This table lists the degree of spin polarisation near the Fermi level and density of states near the Fermi level of 11 crystals that contain cobalt. All values were calculated with LDA in VASP 6.6.1. All crystal structures were first relaxed with PBEsol, and the calculations were then done on those structures.

| crystal | structure | degree of spin polarisation (%) | DOS within 0.2 eV of the Fermi level (states/eV per atom) |
|---|---|---|---|
| Co2Rh | Immm | 0 | 1.85 |
| CoNi6Pt | Pmm2 | 73 | 1.54 |
| CoRh | R-3m | 12 | 1.38 |
| Co3Ni3Pd4 | Cm | 75 | 1.24 |
| CaZrMn2Co2 | Imm2 | 4 | 1.16 |
| Co3Ru | P-6m2 | 14 | 1.12 |
| Co5PtSi3 | Amm2 | 44 | 1.11 |
| FeCo2Ni | P4/mmm | 36 | 1.08 |
| Fe4Co3Rh | P4/mmm | 63 | 1.00 |
| Co3RuSi4 | R3 | 15 | 0.70 |
| ThCo2As2 | P4/nmm | 4 | 0.47 |

Sorting by degree of spin polarisation near the Fermi level does not put the crystals in any recognisable order of density of states near the Fermi level. If you separate the 3 crystals that contain nickel from the others, their mean degree of spin polarisation near the Fermi level is 61 %, against 20 % for the remainder. The degree of spin polarisation near the Fermi level ranges from 0 % for Co2Rh to 75 % for Co3Ni3Pd4.